## Fermi velocity, density of states near the Fermi level and mean nearest-neighbour distance in crystals of space group R-3m

This table gives calculated values of the Fermi velocity, density of states near the Fermi level and mean nearest-neighbour distance for 19 crystals of space group R-3m. The calculations were carried out with PBE in VASP. Unlike the other columns, the mean atomic mass is not calculated but is fixed by the chemical formula.

| crystal | mean Fermi velocity (×10⁵ m/s) | DOS within 0.2 eV of the Fermi level (states/eV per atom) | mean atomic mass (u) | mean nearest-neighbour distance (Å) |
|---|---|---|---|---|
| CeZr | 2.451 | 2.5 | 116 | 3.275 |
| NbW | 4.766 | 1.2 | 138 | 2.800 |
| FeAg | 3.778 | 0.9 | 82 | 2.745 |
| CoPdSe2 | 2.448 | 0.9 | 81 | 2.375 |
| TiSi | 3.950 | 0.8 | 38 | 2.704 |
| Sc2C | 1.871 | 0.8 | 34 | 2.287 |
| CuMo | 5.699 | 0.8 | 80 | 2.675 |
| LuTaS2 | 4.799 | 0.7 | 105 | 2.576 |
| TaNbGe2 | 4.491 | 0.7 | 105 | 2.628 |
| PbBi | 11.456 | 0.6 | 208 | 3.555 |
| SnPb | 12.646 | 0.5 | 163 | 3.473 |
| TaMoC2 | 5.614 | 0.5 | 75 | 2.213 |
| Ti2CO | 4.422 | 0.4 | 31 | 2.132 |
| MgSiAs2 | 6.263 | 0.4 | 51 | 2.625 |
| Mg | 10.226 | 0.4 | 24 | 3.184 |
| In2TeN | 6.891 | 0.4 | 93 | 2.650 |
| Zr2SiC | 5.537 | 0.4 | 56 | 2.447 |
| TaWB2 | 5.075 | 0.4 | 97 | 2.254 |
| ZnHg | 13.152 | 0.3 | 133 | 2.878 |

Among the crystals in the table, ZnHg has the highest Fermi velocity, at 13.152 ×10⁵ m/s, and Sc2C the lowest, at 1.871 ×10⁵ m/s. As a rule, though not without exceptions, the crystals whose density of states near the Fermi level is higher are those whose Fermi velocity is lower. Not every pair follows this rule. With 0.8 states/eV per atom against 0.4 states/eV per atom, CuMo has a higher density of states near the Fermi level than Ti2CO, but its Fermi velocity is higher: 5.699 ×10⁵ m/s compared with 4.422 ×10⁵ m/s.